# Point defects in crystals that contain aluminium: outward shift of the neighbours, maximum shift of a host atom, gap between filled and empty levels and maximum atomic spin moment

Below are 8 point defects in crystals that contain aluminium with their outward shift of the neighbours, maximum shift of a host atom, gap between filled and empty levels and maximum atomic spin moment, calculated with PBE using VASP 6.6.1.

```
crystal    crystal structure                                                                         defect  mean outward shift of neighbours (Å)  max. shift of a host atom (Å)  gap between filled and empty levels (eV)  max. spin moment of an atom (μB)
Al5BN6                    R3                                      N vacancy (site 4 of 4), cell of 47 atoms                                  −0.1                            0.1                                       0.4                             0.092
Al2AsP                   R3m  Al-on-As antisite, +1.2% biaxial strain in the (0001) plane, cell of 28 atoms                                   0.1                            0.1                                       0.1                             0.147
Al5GaN6                   R3                                      N vacancy (site 4 of 4), cell of 47 atoms                                   0.0                            0.1                                       0.2                             0.185
AlGaIn2O6                 R3                                     In vacancy (site 2 of 2), cell of 39 atoms                                   0.1                            0.2                                       0.0                             0.371
Al2GaInN4                 Pm                                                   Ga vacancy, cell of 31 atoms                                   0.2                            0.3                                       0.1                             0.449
YAl3Ga2N6                 Cm                                     Al vacancy (site 3 of 3), cell of 35 atoms                                   0.3                            0.4                                       0.1                             0.462
LaScAl2O6               Imm2                                                   La vacancy, cell of 39 atoms                                   0.1                            0.1                                       0.0                             0.591
Al2SiO5                  P-1                                     Si vacancy (site 2 of 2), cell of 31 atoms                                   0.2                            0.3                                       0.1                             0.726
```

The maximum shift of a host atom mostly goes up with the outward shift of the neighbours. The range of outward shift of the neighbours runs from −0.1 Å for the N vacancy in Al5BN6 up to 0.3 Å for the Al vacancy in YAl3Ga2N6.